The table lists the mean nearest-neighbour distance and band gap of 14 films with (11-20) faces. The values were calculated with r2SCAN in the unnamed plane-wave code.

```
crystal            crystal structure    film  mean nearest-neighbour distance (Å)  band gap (eV)
RuMo(11-20)                  WC type   4.1 Å                                2.516            0.0
ZrV2CN2(11-20)                  P3m1   6.1 Å                                1.944            0.0
BaPdAs(11-20)                  P-6m2   6.5 Å                                2.741            0.0
TaNb2N3(11-20)                 P-6m2   5.9 Å                                2.106            0.0
HfMoCN(11-20)                   P3m1   4.5 Å                                2.078            0.0
YAlInN3(11-20)                  P3m1   4.8 Å                                2.069            0.4
Cs2O(11-20)                     R-3m   6.2 Å                                2.642            1.1
InN(11-20)                  wurtzite   3.6 Å                                2.054            1.3
AlGaIn3Sb5(11-20)                R3m   4.5 Å                                2.702            1.4
ZnAlPS(11-20)                    R3m   9.6 Å                                2.294            2.1
MgCdS2(11-20)                   P3m1  12.2 Å                                2.438            2.8
LiCuBrCl(11-20)                 P3m1   3.9 Å                                2.286            2.9
Mg2Hg2SeS3(11-20)                R3m   4.2 Å                                2.392            2.9
Sc6TeO12(11-20)                  R-3   9.2 Å                                1.964            3.8
```

The mean nearest-neighbour distance ranges from 1.944 Å for ZrV2CN2(11-20) to 2.741 Å for BaPdAs(11-20). No clear link between the mean nearest-neighbour distance and the band gap appears in these data. The mean nearest-neighbour distance is almost equal for ZrV2CN2(11-20) (1.944 Å) and Sc6TeO12(11-20) (1.964 Å). The band gap is not: 0.0 eV against 3.8 eV.